### Computed shear modulus, effective hole mass and volume per atom for crystals of four elements

Calculated values of the shear modulus, effective hole mass and volume per atom for 11 crystals of four elements are summarized below. The calculations used PBE as implemented in the unnamed plane-wave code.

| crystal | structure | shear modulus (GPa) | hole mass (mₑ) | volume per atom (Å³) |
|---|---|---|---|---|
| Li4Ag4SO3 | Imm2 | 11.12 | 1.58 | 15.8 |
| Zn3CdSe2S2 | P3m1 | 24.40 | 0.34 | 23.2 |
| BaNbSbO6 | P312 | 34.33 | 2.02 | 16.2 |
| Al2Ga2SbAs3 | Fmm2 | 36.74 | 0.11 | 25.1 |
| Al5In3As2P6 | C2 | 38.51 | 0.25 | 23.4 |
| AlInCdO4 | R3m | 39.86 | 2.91 | 12.7 |
| La2ScAlO6 | R3 | 48.16 | 1.96 | 13.6 |
| ScAl2InO6 | P2_1/c | 61.63 | 1.26 | 11.3 |
| Si4GePbN8 | Pm | 72.20 | 1.56 | 12.1 |
| Al3GaIn2N6 | P3m1 | 83.63 | 0.66 | 12.6 |
| Y2Sc3In3N8 | Cmm2 | 104.48 | 0.49 | 12.9 |

As a rule, though not without exceptions, the crystals with the higher shear moduli show the smaller volumes per atom. Al2Ga2SbAs3 runs against this trend. Its shear modulus is higher than that of Li4Ag4SO3 (36.74 GPa against 11.12 GPa), yet its volume per atom is larger (25.1 Å³ against 15.8 Å³). The shear modulus ranges from 11.12 GPa for Li4Ag4SO3 to 104.48 GPa for Y2Sc3In3N8.